Calculated layer spacing, mean nearest-neighbour distance, band gap and energy above the bulk of sheets that contain sulfur

Each of the 9 sheets that contain sulfur below appears with its layer spacing, mean nearest-neighbour distance, band gap and energy above the bulk, computed with rev-vdW-DF2 in Quantum ESPRESSO 7.5.

\begin{tabular}{lrrrrr}
\hline
crystal & form & layer spacing (Å) & mean nearest-neighbour distance (Å) & band gap (eV) & energy above the bulk (J/m²) \\
\hline
PdS2 & 4 layers & 3.74 & 2.190 & 0.253 & 0.44 \\
CoSO & 2 layers & 4.63 & 2.024 & 0.000 & 0.66 \\
WS3 & 3 layers & 5.73 & 2.223 & 0.979 & 0.32 \\
VS2 & 2 layers & 5.77 & 2.342 & 0.000 & 0.47 \\
TaS2 & 5 layers & 5.91 & 2.475 & 0.000 & 0.44 \\
NbS2 & 2 layers & 6.05 & 2.479 & 0.000 & 0.42 \\
WS2 & 5 layers & 6.22 & 2.417 & 1.064 & 0.39 \\
Bi3SbTe4S2 & 2 layers & 10.01 & 2.947 & 0.494 & 0.33 \\
GeBiSbS4 & 2 layers & 12.40 & 2.712 & 0.576 & 0.32 \\
\hline
\end{tabular}

Where the band gap is larger, the energy above the bulk is in most cases lower. One case against the tendency: WS2, with a larger band gap than GeBiSbS4 (1.064 eV against 0.576 eV), has an energy above the bulk of 0.39 J/m², which is higher than the 0.32 J/m² of GeBiSbS4.